Values of minimum direct gap and formation energy for crystals of space group R-3 that contain oxygen

Below are 14 crystals of space group R-3 that contain oxygen. Their minimum direct gap and formation energy come from calculations with PBE, run in GPAW. The mean atomic mass is not a calculated result. It follows directly from the formula of each crystal.

```
crystal,minimum direct gap (eV),mean atomic mass (u),formation energy (eV/atom)
Ti2SnPbO6,2.08,52,-2.1152
Cd4SiGeSn2O12,0.90,49,-1.4630
Ba2LaTaO6,3.75,69,-3.0644
LaMg2TaO6,4.32,46,-2.8733
TiMnO3,1.42,30,-2.3734
InCuC2O6,0.28,30,-1.2191
CaTiO3,3.67,27,-3.0947
KSbN2O8,2.40,26,-0.4546
Al2O3,5.59,20,-2.8858
CaZrO3,4.83,36,-3.3066
ZrZnB2O6,4.05,27,-2.4892
HfMnO3,2.39,56,-2.5290
ZrMnO3,2.15,39,-2.5223
ZrHgB2O6,3.12,41,-2.2846
```

Al2O3 has the largest minimum direct gap in the table, 5.59 eV. At the other end, InCuC2O6 has the smallest minimum direct gap, 0.28 eV. Compare the columns for formation energy and minimum direct gap. Where the formation energy is higher, the minimum direct gap is mostly smaller. KSbN2O8 and TiMnO3 go against this tendency. KSbN2O8 has the higher formation energy of the two (−0.4546 eV/atom and −2.3734 eV/atom), but its minimum direct gap of 2.40 eV is larger than that of TiMnO3, which is 1.42 eV. Another exception is LaMg2TaO6 compared with CaTiO3. LaMg2TaO6 has the higher formation energy, −2.8733 eV/atom against −3.0947 eV/atom. Yet its minimum direct gap is larger, 4.32 eV compared with 3.67 eV. Consider the series TiMnO3 1.42 eV, ZrMnO3 2.15 eV, HfMnO3 2.39 eV. Only one element changes, moving down a group, and the minimum direct gap increases every time.